### Calculated mean nearest-neighbour distance and density of states near the Fermi level of crystals that contain carbon

For 10 crystals that contain carbon, the mean nearest-neighbour distance and density of states near the Fermi level were computed with PBE in GPAW, and the results appear in the table. Unlike the other columns, the mean atomic mass required no calculation beyond the formula.

| crystal | structure | mean nearest-neighbour distance (Å) | mean atomic mass (u) | DOS within 0.2 eV of the Fermi level (states/eV per atom) |
|---|---|---|---|---|
| VC | P6_3/mmc | 2.0000 | 31.5 | 0.69 |
| NbV3C4 | P4/mmm | 2.0648 | 36.7 | 0.56 |
| Zr2TiC3 | Immm | 2.2684 | 44.4 | 0.15 |
| YZn3C2 | P6/mmm | 2.3727 | 51.5 | 0.42 |
| HfAlC2 | P4/mmm | 2.2462 | 57.4 | 0.60 |
| Sr2Y2P2C | P-6m2 | 2.7610 | 61.0 | 0.21 |
| Ge7C | Amm2 | 2.2679 | 65.1 | 0.14 |
| YIrC2 | Amm2 | 1.8766 | 76.3 | 0.24 |
| Hf2TaNbC4 | C2/m | 2.2630 | 84.9 | 0.30 |
| ZrTa3C4 | Pmm2 | 2.2723 | 85.3 | 0.80 |

There was no obvious pattern connecting the density of states near the Fermi level to the mean nearest-neighbour distance in this set. The density of states near the Fermi level ranged from 0.14 states/eV per atom for Ge7C to 0.80 states/eV per atom for ZrTa3C4.